**Effective electron mass and minimum direct gap for a set of single layers that contain bromine**

We start with a table of 6 single layers that contain bromine. Its columns show the effective electron mass and minimum direct gap, each calculated with GPAW at the GLLB-SC level. Note for beginners: the structures were not relaxed with the same method. That step was done beforehand with r2SCAN.

| crystal | electron mass (mₑ) | minimum direct gap (eV) |
|---|---|---|
| Mg2IBr3 | 0.35 | 6.37 |
| In2BrCl | 0.37 | 4.21 |
| Mg2Br3Cl | 0.40 | 6.72 |
| CdBr2 | 0.44 | 5.52 |
| HfBr2 | 0.45 | 1.59 |
| HgBr2 | 0.64 | 3.87 |

Of the crystals in the table, HgBr2 has the largest effective electron mass, at 0.64 mₑ, and Mg2IBr3 has the smallest, at 0.35 mₑ. In most cases, a crystal whose minimum direct gap is larger has a smaller effective electron mass. Compare Mg2Br3Cl with Mg2IBr3. Although Mg2Br3Cl has the larger minimum direct gap of the two (6.72 eV and 6.37 eV), its effective electron mass of 0.40 mₑ is larger than the 0.35 mₑ of Mg2IBr3.